Lattice parameter c and formation energy across crystals of the NiAs type

Listed are 10 crystals of the NiAs type with their lattice parameter c and formation energy, as calculated with PBEsol in SIESTA.

| crystal | c (Å) | formation energy (eV/atom) |
|---|---|---|
| ZrTe | 7.90 | -0.9056 |
| LuTe | 7.67 | -1.1688 |
| NbP | 6.69 | -1.0579 |
| AlAs | 6.00 | -0.2789 |
| PdBi | 5.61 | -0.2582 |
| BaPt | 5.33 | -0.7282 |
| CoTe | 5.22 | 0.0900 |
| CoSe | 5.13 | -0.0637 |
| FeTe | 5.00 | 0.1525 |
| CoSi | 4.97 | -0.4189 |

A larger lattice parameter c generally goes with a lower formation energy in this set. One exception is CoTe compared with CoSi: its lattice parameter c is larger (5.22 Å against 4.97 Å), but its formation energy is higher (0.0900 eV/atom against -0.4189 eV/atom). AlAs is a further exception: its lattice parameter c is larger than that of BaPt (6.00 Å against 5.33 Å), yet its formation energy is higher (-0.2789 eV/atom against -0.7282 eV/atom). The mean formation energy is -0.1309 eV/atom for the 3 crystals that contain cobalt and -0.6064 eV/atom for the remainder.